## Computed volume per atom and density of crystals of space group P6_3/mmc that contain molybdenum

Using VASP 6.6.1 with PBEsol, the volume per atom and density were calculated for 14 crystals of space group P6_3/mmc that contain molybdenum, and the table below presents them side by side.

```
crystal    volume per atom (Å³)  density (g/cm³)
V2Mo                      13.90            7.880
CuMoN2                     9.53            8.169
AlMo3C2                   12.23            7.665
K3Mo2IO7                  19.43            3.602
TaMo2N3                   10.08           11.387
CrMoN2                     8.82            8.279
Ti4MoN3                   11.08            6.172
Co3Mo                     11.05           10.245
Mo3Ge                     14.97            9.996
Zr2MoC                    15.92            7.572
K3Mo2ClO7                 18.16            3.213
VMo3N4                     9.48            8.643
K3Mo2BrO7                 18.56            3.449
WMo2N3                     9.86           11.731
```

- Crystals with a higher density tend to have a smaller volume per atom, although this is a tendency rather than a strict rule.
- Compare TaMo2N3 with CrMoN2: TaMo2N3 has the higher density, 11.387 g/cm³ against 8.279 g/cm³, while its volume per atom of 10.08 Å³ is larger than the 8.82 Å³ of CrMoN2.
- The larger volume per atom of TaMo2N3 would on its own lower its density, yet TaMo2N3 is still denser than CrMoN2. This follows entirely from the mass of its atoms: their average is 69 u, while that of CrMoN2 is 44 u. As density equals the mean atomic mass divided by the volume per atom, the greater mass outweighs the greater volume.
- K3Mo2IO7 stands out with a volume per atom of 19.43 Å³, the largest in the table, while the volume per atom of CrMoN2, at 8.82 Å³, is the smallest.
- The 3 crystals that contain potassium have a mean volume per atom of 18.72 Å³, compared with 11.54 Å³ for the remaining ones.

Calculations of this kind do not show whether all of these crystals can actually be made, and some of them exist only on paper.